Computed surface energy and ionisation energy of films that contain oxygen

Listed here are 14 films that contain oxygen together with their surface energy and ionisation energy. The calculations used r2SCAN as implemented in the unnamed code.

| crystal | crystal structure | film | surface energy (J/m²) | ionisation energy (eV) |
|---|---|---|---|---|
| TiO2(010) | Pbca | 9.3 Å | 1.126 | 8.24 |
| SiO2(110) | rutile | 9.0 Å | 1.514 | 8.07 |
| ZrO2(100) | Pca2_1 | 10.5 Å | 1.452 | 7.59 |
| HfO2(001) | P2_1/c | 13.1 Å | 1.720 | 7.36 |
| ZnGeO3(10-11) | R-3 | 16.5 Å | 1.557 | 7.32 |
| NbNiO4(001) | P2/c | 7.5 Å | 1.264 | 7.26 |
| ZrGeO4(010) | Cmmm | 10.0 Å | 1.389 | 7.17 |
| ScAl2InO6(001) | P2_1/c | 10.3 Å | 1.248 | 7.01 |
| GaInO3(100) | C2/m | 6.4 Å | 0.560 | 7.01 |
| ThTi2O6(010) | C2/m | 5.7 Å | 1.122 | 6.26 |
| MgHfIn2O6(11-20) | P-3m1 | 5.2 Å | 1.099 | 5.74 |
| Sr2TiSnO6(100) | I4/m | 5.6 Å | 1.086 | 5.64 |
| Mg3Zn2O5(010) | Immm | 4.3 Å | 0.983 | 5.31 |
| InCuO2(11-20) | R-3m | 5.0 Å | 1.119 | 4.60 |

On the whole, surface energy follows ionisation energy: where the ionisation energy is higher, the surface energy tends to be higher. TiO2(010) and ZnGeO3(10-11) go against this: TiO2(010) has the higher ionisation energy of the two (8.24 eV against 7.32 eV), yet its surface energy is lower, 1.126 J/m² against 1.557 J/m². The tendency also fails for GaInO3(100) and InCuO2(11-20). Although GaInO3(100) has the higher ionisation energy of the two (7.01 eV versus 4.60 eV), its surface energy is lower: 0.560 J/m² against 1.119 J/m². Of all entries, TiO2(010) has the highest ionisation energy (8.24 eV) and InCuO2(11-20) the lowest (4.60 eV).